Calculations with AM05 in VASP give the volume per atom and lattice parameter c of 7 crystals of space group C222, collected in the table.

```
crystal    volume per atom (Å³)   c (Å)
ZrTiV2Si8                 13.64  4.7279
Ge2CO6                    13.45  5.5432
LaScTa2O8                 14.83  5.5639
Zn3Te2S                   25.03  5.8503
Ti2VGe6                   15.05  6.6879
Ti2TaGe6                  15.56  6.7576
Ti2NbGe6                  15.62  6.7664
```

Among these crystals, the lattice parameter c of Ti2NbGe6 is largest, at 6.7664 Å. That of ZrTiV2Si8 is smallest, at 4.7279 Å. In most cases, the lattice parameter c is larger where the volume per atom is larger. The trend does not hold for Zn3Te2S and Ti2TaGe6. Although the volume per atom of Zn3Te2S is larger (25.03 Å³ versus 15.56 Å³), its lattice parameter c, 5.8503 Å, is smaller than that of Ti2TaGe6, 6.7576 Å. Crystals that contain germanium, 4 in number, average 6.4388 Å in lattice parameter c, while the rest average 5.3807 Å. Going down the group for the varied element, the lattice parameter c changes direction along the way (Ti2VGe6 6.6879 Å, Ti2NbGe6 6.7664 Å, Ti2TaGe6 6.7576 Å). The volume per atom of LaScTa2O8, 14.83 Å³, is close to that of Ti2VGe6, 15.05 Å³. Their lattice parameters c, 5.5639 Å and 6.6879 Å, are not.